Crystals of two elements, calculated density and density of states near the Fermi level

The following table gives density and density of states near the Fermi level for 9 crystals of two elements. These are calculated values, obtained with the unnamed plane-wave code at the rVV10 level.

```
crystal  structure  density (g/cm³)  DOS within 0.2 eV of the Fermi level (states/eV per atom)
W2N3      P6_3/mmc             11.8                                                        0.4
VS2         P6_3mc              3.6                                                        0.6
Te2C     CdI2 type              6.7                                                        0.7
Sn3Te4        R-3m              6.0                                                        0.3
FeCo     CsCl type              8.2                                                        0.8
WS2         P6_3mc              7.4                                                        0.4
Ti3Te4        R-3m              5.8                                                        0.9
MnGa4        Im-3m              6.2                                                        0.4
MoS2        P6_3mc              4.8                                                        0.4
```

The density shows no clear dependence on the density of states near the Fermi level in these results. Splitting the table, the 3 crystals that contain sulfur give a mean density of 5.3 g/cm³ and the others 7.5 g/cm³.